## Calculated elastic constant C11, mean nearest-neighbour distance and elastic constant C44 for crystals of three elements

This table lists elastic constant C11, mean nearest-neighbour distance and elastic constant C44 for 9 crystals of three elements, all calculated with PET-OMat-S in UPET 0.3.1.

| crystal | structure | C11 (GPa) | mean nearest-neighbour distance (Å) | C44 (GPa) |
|---|---|---|---|---|
| Ca3Gd2Mg3 | R-3m | 49.9 | 3.2492 | 8.00 |
| In4AgAu | P4/mmm | 70.1 | 2.9054 | 20.04 |
| Cu2AgSn | F-43m | 81.9 | 2.7706 | 22.17 |
| TiNbAl2 | R-3m | 157.5 | 2.8729 | 24.36 |
| Ag2RhIr | P3m1 | 292.2 | 2.7201 | 35.71 |
| VCu4O4 | I-4 | 153.9 | 1.9137 | 40.33 |
| Si11GeC2 | R3m | 159.3 | 2.1727 | 55.55 |
| NbVO4 | P-42_1m | 254.4 | 1.9928 | 59.36 |
| NiPdSi | P6_3/mmc | 308.4 | 2.4256 | 69.39 |

- The largest mean nearest-neighbour distance in the table belongs to Ca3Gd2Mg3, at 3.2492 Å, and the smallest to VCu4O4, at 1.9137 Å.
- Elastic constant C44 and mean nearest-neighbour distance mostly pull in opposite directions in this table.
- It doesn't hold for NiPdSi compared with VCu4O4. Its elastic constant C44 is higher (69.39 GPa against 40.33 GPa), yet its mean nearest-neighbour distance, at 2.4256 Å, is larger than that of VCu4O4, at 1.9137 Å.